**Computed Poisson's ratio and elastic constant C13 of crystals that contain antimony**

Listed below are 7 crystals that contain antimony. For each, the Poisson's ratio and elastic constant C13 were obtained by calculation with MACE-MPA-0 in MACE.

```
crystal      structure  Poisson's ratio  C13 (GPa)
SbBrO2          P4/mmm           0.2398         11
Ba3CaSb2O       P4/mmm           0.3863         13
RbSn2Sb3O12        R-3           0.2046         23
TlSb2           P6/mmm           0.4083         25
InAlSb2            R3m           0.3051         26
Ga4InSb4P          I-4           0.2786         39
Fe4Sb2TeSe       P-6m2           0.2655         54
```

Of all crystals listed, TlSb2 has the highest Poisson's ratio (0.4083) and RbSn2Sb3O12 the lowest (0.2046). No systematic dependence of the Poisson's ratio on the elastic constant C13 can be discerned among the crystals listed.